For 12 crystals that contain thallium I give here the minimum optical phonon frequency, bulk modulus and shear modulus. The values come from my own calculations with PET-OMat-S, run in UPET.

```
crystal                    min. optical phonon at Γ (cm⁻¹)  bulk modulus (GPa)  shear modulus (GPa)
Mn2GaTlCo4 (R-3m)                                     98.9               138.0                 70.0
LaTlO3 (cubic perovskite)                           -215.1               126.8                 38.6
Y3V3Tl2C2 (P-4m2)                                     64.4                84.1                 53.7
MgTiTlAg (F-43m)                                      83.6                71.0                 23.8
Cr2TlBiO6 (Pmm2)                                      53.8                64.1                 35.7
Mn3Zn2Tl (P4/mmm)                                     56.5                63.1                 27.0
AlTlAsP (Pmm2)                                        58.8                57.0                 29.5
GaTlAsP (Pmm2)                                        43.3                52.6                 28.2
TlFeAg2S4 (I-4)                                       41.6                51.1                 14.4
InTlAsP (Pmm2)                                        42.2                46.1                 24.0
ScTlTe2 (R-3m)                                        43.0                32.6                 21.5
Na2InTl (F-43m)                                       63.0                16.4                  6.5
```

Of the crystals listed, Mn2GaTlCo4 has the highest bulk modulus, 138.0 GPa, and Na2InTl the lowest, 16.4 GPa. A higher bulk modulus mostly goes with a higher shear modulus in this table. The shear modulus of MgTiTlAg is lower than that of AlTlAsP (23.8 GPa against 29.5 GPa), even though MgTiTlAg has the higher bulk modulus (71.0 GPa against 57.0 GPa). I list imaginary phonon frequencies in the table as negative numbers. Any such entry shows that the structure, as given, is not stable.